**Net spin moments per atom of crystals that contain tungsten from calculation**

Calculations with rSCAN in VASP supply the net spin moments per atom of 9 crystals that contain tungsten, and the table collects the results. The structures used here were not relaxed with the same method but had been relaxed beforehand with PBEsol. The mean atomic mass given in the table is not a result of the calculations but follows directly from the chemical formula.

| crystal | mean atomic mass (u) | net moment per atom (μB) |
|---|---|---|
| VWO4 (Immm) | 49.8 | 0.01 |
| CuWPb2O6 (Fm-3m) | 75.8 | 0.10 |
| Ba2CuWO6 (Fm-3m) | 61.8 | 0.10 |
| VWN2 (P3m1) | 65.7 | 0.20 |
| RuWO5 (I4mm) | 52.1 | 0.22 |
| VW2N3 (Immm) | 76.8 | 0.35 |
| CrWN2 (P-62m) | 66.0 | 0.47 |
| Fe2W (P6_3/mmc) | 98.5 | 1.53 |
| MnFe4W (P6_3mc) | 77.0 | 1.86 |

The net spin moment per atom ranges from 0.01 μB for VWO4 up to 1.86 μB for MnFe4W, so these two crystals mark the smallest and the largest net spin moment per atom in the table. The table suggests that the net spin moment per atom follows the mean atomic mass in the same direction, so that a higher mean atomic mass generally goes along with a larger net spin moment per atom. Compare CuWPb2O6 with RuWO5: CuWPb2O6 has the higher mean atomic mass, 75.8 u against 52.1 u, while its net spin moment per atom of 0.10 μB is smaller than the 0.22 μB of RuWO5. Although VW2N3 and MnFe4W hardly differ in mean atomic mass (76.8 u and 77.0 u), they are clearly apart in net spin moment per atom, the values being 0.35 μB for VW2N3 and 1.86 μB for MnFe4W.